The values in this table were calculated, not taken from elsewhere: gap between filled and empty levels and maximum atomic spin moment for 10 point defects in crystals that contain oxygen, from PBEsol0 runs in the unnamed plane-wave code. The structures were not relaxed in these runs, as that had already been done with r2SCAN.

```
crystal    crystal structure                            defect  gap between filled and empty levels (eV)  max. spin moment of an atom (μB)
ZnSiO3                  Imm2                           16.7% N                                      2.57                              0.55
Al3GaO6                   Cm        Cd-doped, cell of 40 atoms                                      1.62                              0.51
Cu2GeO4             I4_1/amd         S-doped, cell of 28 atoms                                      3.05                              0.76
MgO                rock salt  F interstitial, cell of 55 atoms                                      4.43                              0.66
Li2O            antifluorite         H-doped, cell of 48 atoms                                      0.00                              0.02
ZrGeO4                P4/nbm        Bi-doped, cell of 24 atoms                                      1.66                              0.14
KNa2AsO4               I-42m        Si-doped, cell of 32 atoms                                      0.00                              0.21
SiGeO4                    C2  F interstitial, cell of 37 atoms                                      3.21                              0.51
LuScSi2O7                 C2        Cl-doped, cell of 33 atoms                                      1.34                              0.51
CrFeO3                   R-3      Cr vacancy, cell of 39 atoms                                      2.48                              3.97
```

The smallest maximum atomic spin moment belonged to H-doped Li2O (0.02 μB) and the largest maximum atomic spin moment to the Cr vacancy in CrFeO3 (3.97 μB). There was a general tendency for a larger gap between filled and empty levels to go with a larger maximum atomic spin moment. One exception was the F interstitial in SiGeO4: its gap between filled and empty levels was larger than that of the Cr vacancy in CrFeO3 (3.21 eV against 2.48 eV), yet its maximum atomic spin moment was smaller (0.51 μB against 3.97 μB). Bi-doped ZrGeO4 and Cl-doped LuScSi2O7 broke the trend as well: Bi-doped ZrGeO4 had the larger gap between filled and empty levels (1.66 eV against 1.34 eV), yet its maximum atomic spin moment was smaller than that of Cl-doped LuScSi2O7 (0.14 μB against 0.51 μB).